## Calculated longitudinal speed of sound and density of states near the Fermi level of crystals that contain titanium

Here we collect 12 crystals that contain titanium together with their longitudinal speed of sound and density of states near the Fermi level. Every value was calculated with PBEsol, using the unnamed plane-wave code.

```
crystal    structure  longitudinal speed of sound (km/s)  DOS within 0.2 eV of the Fermi level (states/eV per atom)
Ti3Cu2W       P4/mmm                                 5.1                                                        1.2
Hf2TiC2N       P-3m1                                 7.0                                                        0.2
Ti3W3Si4        Amm2                                 6.4                                                        0.7
HfTi3CN3       Pm-3m                                 8.5                                                        0.3
Li5TiAs2N     P4/mmm                                 6.3                                                        0.2
TiNb2Mo3      P4/mmm                                 5.6                                                        1.1
Ti2Ni3S2        R-3m                                 6.1                                                        0.9
TiNbCu2         Pmmm                                 5.4                                                        0.9
Ti5Ru4W       P4/mmm                                 6.2                                                        0.5
TiTa2Mo3      P4/mmm                                 5.0                                                        1.1
Ti3N          P6_322                                 7.5                                                        0.6
TiV2N         P4/nmm                                 7.6                                                        0.8
```

Of all the crystals in the table, HfTi3CN3 has the highest longitudinal speed of sound, 8.5 km/s, and TiTa2Mo3 the lowest, 5.0 km/s. As a rule of thumb, a higher longitudinal speed of sound goes with a lower density of states near the Fermi level in this table, with some exceptions. TiV2N and Li5TiAs2N go against this. Although TiV2N has the higher longitudinal speed of sound of the two (7.6 km/s and 6.3 km/s), its density of states near the Fermi level of 0.8 states/eV per atom is higher than the 0.2 states/eV per atom of Li5TiAs2N. The mean longitudinal speed of sound is 7.4 km/s for the 5 crystals that contain nitrogen and 5.7 km/s for all the others.